# Table of mean nearest-neighbour distance and density for crystals that contain germanium

This table gives the mean nearest-neighbour distance and density of 7 crystals that contain germanium, as obtained from r2SCAN calculations carried out in VASP 6.6.1. Unlike the other columns, the mean atomic mass does not come from the calculations but simply from the formula.

```
crystal             mean nearest-neighbour distance (Å)  density (g/cm³)  mean atomic mass (u)
W2SiGe (Cmmm)                                    2.5494           13.017                   117
GeN2 (Pa-3)                                      1.6412            6.509                    34
HfPdGe2 (I4/mcm)                                 2.7003           10.688                   108
SiGeO4 (Pmma)                                    1.6398            2.432                    27
GeSnSb2Te2Se3 (Cm)                               2.6894            5.727                   103
Cd2Ge2Bi2AsP (C2)                                2.5369            6.444                   112
ZrSi2GeO8 (Cm)                                   1.8030            4.614                    29
```

In most cases, a larger mean nearest-neighbour distance goes together with a higher mean atomic mass. HfPdGe2 is an exception to this trend: its mean nearest-neighbour distance is larger than that of W2SiGe (2.7003 Å against 2.5494 Å), yet its mean atomic mass is lower (108 u against 117 u). Calculations of this kind do not show whether all of these crystals can be made, and some of them exist only on paper.